For 9 crystals that contain germanium we calculated the mean nearest-neighbour distance and density with GFN1-xTB, running tblite 0.8.0, and the results are summarised below.

```
crystal,structure,mean nearest-neighbour distance (Å),density (g/cm³)
Ge11Sn3,Cm,2.5012,5.31
SiGeSn2,Pm,2.5157,5.05
Si3Ge4Pb,P3m1,2.4934,4.81
SiGe11,Cm,2.4983,4.73
GeC7,Amm2,1.5942,4.51
Si2GeSn,Cm,2.4689,4.16
Si6Ge3Sn2C,Cm,2.3159,4.07
Si4GeSn,C222_1,2.4532,3.54
Si6GeSn,P3m1,2.4358,3.20
```

The density ranges from 3.20 g/cm³ for Si6GeSn to 5.31 g/cm³ for Ge11Sn3. In most cases a crystal with a larger mean nearest-neighbour distance also has a higher density.

The tendency does not hold for Si4GeSn against GeC7: the mean nearest-neighbour distance is larger for Si4GeSn (2.4532 Å against 1.5942 Å), whereas its density is lower (3.54 g/cm³ against 4.51 g/cm³). For Ge11Sn3 and Si2GeSn the mean nearest-neighbour distance is almost equal (2.5012 Å, 2.4689 Å), whereas the density is 5.31 g/cm³ for one and 4.16 g/cm³ for the other.